Calculated electron affinity and ionisation energy for films with (11-20) faces that contain arsenic

This table covers 8 films with (11-20) faces that contain arsenic. The columns give electron affinity and ionisation energy, calculated with r2SCAN+D3(BJ) using VASP 6.6.1. These calculations start from structures already relaxed with PBE.

```
crystal           crystal structure   film  electron affinity (eV)  ionisation energy (eV)
Li3As(11-20)                 P6/mmm  6.8 Å                   3.143                    4.07
Al2AsP(11-20)                  P3m1  7.9 Å                   3.813                    5.95
AlGaInAs3(11-20)               P3m1  8.3 Å                   3.871                    5.35
AlBSbAs(11-20)                  R3m  3.9 Å                   3.970                    5.51
In2AsP(11-20)                   R3m  8.6 Å                   4.015                    5.32
Al3As2P(11-20)                 P3m1  8.0 Å                   4.223                    5.77
AlIn2AsP2(11-20)               P3m1  6.2 Å                   4.622                    5.53
Al4SbAsP2(11-20)                R3m  6.1 Å                   5.046                    5.33
```

- The largest electron affinity belongs to Al4SbAsP2(11-20). The smallest belongs to Li3As(11-20).
- The electron affinity and the ionisation energy show no clear relation in this table.
- For the 5 crystals that contain phosphorus, the mean electron affinity is 4.344 eV. For the rest it is 3.661 eV.